### Distance to the site's neighbours and change in volume per atom of point defects in crystals that contain boron

Calculations with PET-OMAD-S in UPET 0.3.1 provide the distance to the site's neighbours and change in volume per atom of the 8 point defects in crystals that contain boron compiled below.

```
crystal	crystal structure	defect	mean distance to neighbours (Å)	change in volume (%)
HfB2	P6/mmm	Ga-doped, cell of 24 atoms	1.985	4.42
TaGe2B	P3m1	P-doped, cell of 36 atoms	2.071	-0.68
Sc2Nb2BC	Cm	12.5% Hf	2.301	-0.27
TaNbB2	Amm2	7.14% Cl	2.341	2.33
Nb3B2	P4/mbm	W-doped, cell of 30 atoms	2.428	-0.58
ZrB2	P6/mmm	Nb-doped, cell of 24 atoms	2.498	-1.40
YB4	P4/mbm	Ca-doped, cell of 40 atoms	2.812	0.31
YRu3B2	Cmmm	Zr-doped, −1.6% biaxial strain in the (10-10) plane, cell of 36 atoms	3.091	-0.22
```

The distance to the site's neighbours ranges from 1.985 Å for Ga-doped HfB2 to 3.091 Å for Zr-doped YRu3B2. Within the present data, the distance to the site's neighbours gives no clear indication of the change in volume per atom. Sc2Nb2BC with 12.5% Hf and TaNbB2 with 7.14% Cl have nearly the same distance to the site's neighbours (2.301 Å and 2.341 Å), but their change in volume per atom differs clearly: -0.27 % against 2.33 %.